## Surface energy and mean nearest-neighbour distance of films with (0001) faces

Below are calculated surface energy and mean nearest-neighbour distance for 8 films with (0001) faces. Method: SevenNet-0+D3(BJ), program: SevenNet.

| crystal | crystal structure | film | surface energy (J/m²) | mean nearest-neighbour distance (Å) |
|---|---|---|---|---|
| SiO2(0001) | P3_221 | 9.1 Å | 2.42 | 1.5975 |
| Si3N4(0001) | P6_3/m | 7.3 Å | 3.04 | 1.6734 |
| Al2O3(0001) | R-3c | 4.4 Å | 2.07 | 1.7453 |
| GeO2(0001) | P3_221 | 9.5 Å | 0.90 | 1.7498 |
| Ga2O3(0001) | R-3c | 9.0 Å | 1.19 | 1.8891 |
| GaInO3(0001) | R-3 | 9.4 Å | 1.32 | 1.9975 |
| In2O3(0001) | R-3c | 4.8 Å | 1.31 | 2.0421 |
| Gd2O3(0001) | P-3m1 | 5.8 Å | 1.11 | 2.3139 |

Of all the crystals here, SiO2(0001) has the smallest mean nearest-neighbour distance, 1.5975 Å, and Gd2O3(0001) the largest, 2.3139 Å. On the whole, surface energy goes down as mean nearest-neighbour distance goes up: where the mean nearest-neighbour distance is larger, the surface energy tends to be lower. In2O3(0001) and GeO2(0001) go against this. In2O3(0001) has the larger mean nearest-neighbour distance of the two (2.0421 Å against 1.7498 Å), yet its surface energy is higher: 1.31 J/m² against 0.90 J/m². With mean nearest-neighbour distance values of 1.7453 Å and 1.7498 Å, Al2O3(0001) and GeO2(0001) are almost level. Their surface energy is not, at 2.07 J/m² for Al2O3(0001) and 0.90 J/m² for GeO2(0001).